Calculated band gaps for crystals of space group P3m1 that contain sulfur

Using VASP with LAK, we calculated the band gaps of 8 crystals of space group P3m1 that contain sulfur. The table summarises these values. We take the crystal structures as relaxed earlier with r2SCAN. We should keep in mind that the mean atomic mass comes from the formula alone, not from the calculations.

```
crystal    band gap (eV)  mean atomic mass (u)
Hg4Te2SeS           0.00                146.07
Hg6SeS5             0.00                120.23
ZnHgSeS             0.95                 94.25
Cd3Se2S             1.43                 87.87
Cd4SeS3             1.53                 78.10
Cd6SeS5             1.58                 76.14
Zn6SeS5             2.68                 52.63
Zn2BeS3             3.79                 39.33
```

The series Zn6SeS5 2.68 eV, Cd6SeS5 1.58 eV, Hg6SeS5 0.00 eV changes only one element, taken from successive rows of one group. The band gap drops at every step. There is a general tendency for the band gap to be smaller in crystals whose mean atomic mass is higher. If we separate out the 3 crystals that contain mercury, their band gap averages 0.32 eV. For the rest, the average is 2.20 eV.